### Calculated distance to the site's neighbours, maximum gap near the Fermi level and change in volume per atom for point defects in crystals that contain sulfur

For 11 point defects in crystals that contain sulfur we calculated the distance to the site's neighbours, maximum gap near the Fermi level and change in volume per atom with PBEsol in the unnamed plane-wave code, and the table collects the results.

```
crystal	crystal structure	defect	mean distance to neighbours (Å)	max. gap near the Fermi level (eV)	change in volume (%)
In2S3	R-3c	Ir-doped, cell of 30 atoms	2.38	0.294	-2.530
SrCu2S2	I4/mmm	N-doped, cell of 25 atoms	2.01	0.615	-2.160
Zn4Cd8Te4Se5S3	P1	12.5% Au	2.62	0.259	-1.320
MgPb5Se4S2	C2/m	Sb-doped, cell of 48 atoms	2.91	0.526	-0.509
CuIrGeS4	Imma	Al-doped, cell of 28 atoms	2.39	0.608	-0.265
ZnCu2SiS4	Pmn2_1	Ge-doped, cell of 32 atoms	2.25	1.046	0.902
Cd4Te2SeS	Pm	Sb-doped, cell of 32 atoms	2.74	0.271	1.667
GeS2	I-42d	5% Te	2.55	1.696	2.551
ZnS	P6_3mc	6.25% Sn	2.67	0.722	3.318
AlAg2BS4	I-4	In-doped, cell of 40 atoms	2.43	1.780	3.993
CuCSN	R3m	Br-doped, cell of 32 atoms	1.79	1.081	4.054
```

Of all the crystals here, In-doped AlAg2BS4 has the largest maximum gap near the Fermi level, at 1.780 eV, and Zn4Cd8Te4Se5S3 with 12.5% Au has the smallest, at 0.259 eV. The change in volume per atom and the maximum gap near the Fermi level mostly go up together here. Where the change in volume per atom is larger, the maximum gap near the Fermi level is usually larger too. Sb-doped Cd4Te2SeS and N-doped SrCu2S2 go against the trend. Sb-doped Cd4Te2SeS has the larger change in volume per atom of the two (1.667 % versus -2.160 %), but its maximum gap near the Fermi level of 0.271 eV is smaller than the 0.615 eV we get for N-doped SrCu2S2.